## Computed ionisation energy, band gap and electron affinity of films that contain zinc

For 11 films that contain zinc, the ionisation energy, band gap and electron affinity were calculated with HSE06@PBE, using GPAW 26.7.0, and are given in the following table. The geometries on which these values rest were obtained by relaxation with PBE.

| crystal | crystal structure | film | ionisation energy (eV) | band gap (eV) | electron affinity (eV) |
|---|---|---|---|---|---|
| Mg2ZnSi3N6(010) | Cm | 4.6 Å | 6.0 | 2.3 | 3.61 |
| MgZn2SeS2(11-20) | P3m1 | 4.0 Å | 6.9 | 3.8 | 3.10 |
| Sr2ZnCdP2F2(100) | – | 8 Å, Cd at the surface | 4.0 | 1.1 | 2.91 |
| ZnSiO3(100) | C2/m | 17.8 Å | 7.7 | 3.1 | 4.64 |
| ZnCdSe2(11-20) | R3m | 16.8 Å | 6.2 | 1.9 | 4.30 |
| ZnP2(001) | P2_1/c | 3.7 Å | 5.7 | 1.5 | 4.30 |
| ZnS(10-10) | – | 13 Å, S at the surface | 6.8 | 3.3 | 3.54 |
| CaZn2As2(10-11) | P-3m1 | 12.9 Å | 5.0 | 1.5 | 3.59 |
| Zn2CdO3(110) | – | 10 Å, Cd at the surface | 6.6 | 1.8 | 4.82 |
| ZnAs(010) | Pbca | 7.3 Å | 5.3 | 1.7 | 3.66 |
| ZnCdSeS(11-20) | P3m1 | 6.1 Å | 6.6 | 2.8 | 3.73 |

The ionisation energy ranges from 4.0 eV for Sr2ZnCdP2F2(100) to 7.7 eV for ZnSiO3(100). Crystals with a higher ionisation energy tend to have a larger band gap as well. Of Zn2CdO3(110) and Mg2ZnSi3N6(010), it is Zn2CdO3(110) that has the higher ionisation energy (6.6 eV, against 6.0 eV for Mg2ZnSi3N6(010)). Its band gap, however, is smaller: 1.8 eV against 2.3 eV. Averaged over the 3 crystals that contain sulfur, the ionisation energy is 6.8 eV, compared with 5.8 eV for the others.